Here we look at 8 point defects in crystals that contain oxygen. For each one, the maximum atomic spin moment and gap between filled and empty levels were computed with optB88-vdW, using SIESTA 5.4.2, and the results are collected in the table. The structures used here were relaxed beforehand with PBE, another method.

| crystal | crystal structure | defect | max. spin moment of an atom (μB) | gap between filled and empty levels (eV) |
|---|---|---|---|---|
| KIO4 | I4_1/a | Se-doped, cell of 24 atoms | 0.2 | 0.12 |
| ZrHfO4 | P-4m2 | F-doped, cell of 24 atoms | 0.3 | 0.00 |
| MgZnGeO4 | C2/m | 12.5% N | 0.5 | 0.00 |
| BaCuB2O5 | C2 | O vacancy (site 1 of 3), cell of 26 atoms | 0.5 | 0.39 |
| Si2N2O | Cmc2_1 | C-doped, cell of 30 atoms | 0.6 | 1.15 |
| Li2TaNbO6 | R3 | Li-on-Ta antisite, cell of 40 atoms | 0.9 | 0.00 |
| CaMnO3 | Pnma | 4.17% N | 2.7 | 0.08 |
| Li2MgMn3O8 | R-3m | Mg-on-Mn antisite, cell of 56 atoms | 2.7 | 0.00 |

For gap between filled and empty levels and maximum atomic spin moment, this table shows no clear relation.